Table of mean nearest-neighbour distance and band gap for crystals of space group Cmce that contain oxygen

Here I have collected mean nearest-neighbour distance and band gap for 8 crystals of space group Cmce that contain oxygen. All values were calculated with PBE, using VASP 6.6.1.

| crystal | mean nearest-neighbour distance (Å) | band gap (eV) |
|---|---|---|
| LaSO | 2.299 | 1.471 |
| La2PdO4 | 2.243 | 0.489 |
| Ba2Tl2CuO6 | 2.157 | 0.000 |
| LaTeO | 2.576 | 0.000 |
| La2ZnO4 | 2.181 | 2.206 |
| La2CuO4 | 2.158 | 0.000 |
| La2NiO4 | 2.170 | 0.000 |
| V2Zn3O8 | 1.806 | 2.664 |

Sorting by band gap does not bring the mean nearest-neighbour distances into any recognisable order.